Calculated minimum direct gaps of crystals of space group I4/mcm

Table entries give the minimum direct gaps for 10 crystals of space group I4/mcm. These values come from GLLB-SC calculations carried out in GPAW 26.7.0. The geometries used here come from an earlier relaxation with PBEsol. The mean atomic mass is determined by the formula and does not depend on the calculations.

<table>
<tr><th>crystal</th><th>minimum direct gap (eV)</th><th>mean atomic mass (u)</th></tr>
<tr><td>CsPbI3</td><td>2.401</td><td>144</td></tr>
<tr><td>KInTe2</td><td>2.083</td><td>102</td></tr>
<tr><td>SrTiO3</td><td>4.030</td><td>37</td></tr>
<tr><td>KHF2</td><td>13.370</td><td>20</td></tr>
<tr><td>InTlTe2</td><td>0.976</td><td>144</td></tr>
<tr><td>KAlTe2</td><td>3.281</td><td>80</td></tr>
<tr><td>NaAlTe2</td><td>2.699</td><td>76</td></tr>
<tr><td>CsPb2Cl5</td><td>6.287</td><td>91</td></tr>
<tr><td>RbInTe2</td><td>2.307</td><td>114</td></tr>
<tr><td>SrHfO3</td><td>7.297</td><td>63</td></tr>
</table>

- The minimum direct gap ranges from 0.976 eV for InTlTe2 to 13.370 eV for KHF2.
- The table shows a tendency for the mean atomic mass to decrease as the minimum direct gap increases.
- The tendency does not hold for CsPbI3 and KInTe2: CsPbI3 has the larger minimum direct gap, 2.401 eV against 2.083 eV, but a higher mean atomic mass, 144 u against 102 u.
- The 5 crystals that contain tellurium have a mean minimum direct gap of 2.269 eV. For the others, the mean is 6.677 eV.